The following table collects calculated band gap and effective electron mass for 6 crystals that contain titanium. We obtain them with rev-vdW-DF2 in CP2K. Before these calculations, the crystal structures were relaxed with PBEsol. The mean atomic mass in the table follows from the formula rather than from the calculations.

\begin{tabular}{lrrrr}
\hline
crystal & structure & mean atomic mass (u) & band gap (eV) & electron mass (mₑ) \\
\hline
CdTiO3 & R-3 & 41.7 & 3.02 & 2.08 \\
ZrHf2TiO8 & C222 & 52.0 & 3.00 & 0.87 \\
Ba2ZrTiO6 & Amm2 & 51.0 & 2.82 & 0.68 \\
HfTiO4 & C2/m & 48.4 & 2.76 & 0.83 \\
BaCaTi2O6 & P4/mmm & 36.9 & 1.79 & 0.55 \\
TiSiC2 & P3m1 & 25.0 & 0.58 & 0.85 \\
\hline
\end{tabular}

Crystals with a higher mean atomic mass mostly have a larger band gap as well. Ba2ZrTiO6 runs against this tendency: its mean atomic mass is higher than that of CdTiO3 (51.0 u against 41.7 u), yet its band gap is smaller (2.82 eV against 3.02 eV). Of all entries, CdTiO3 has the largest band gap, at 3.02 eV, and TiSiC2 the smallest band gap, at 0.58 eV.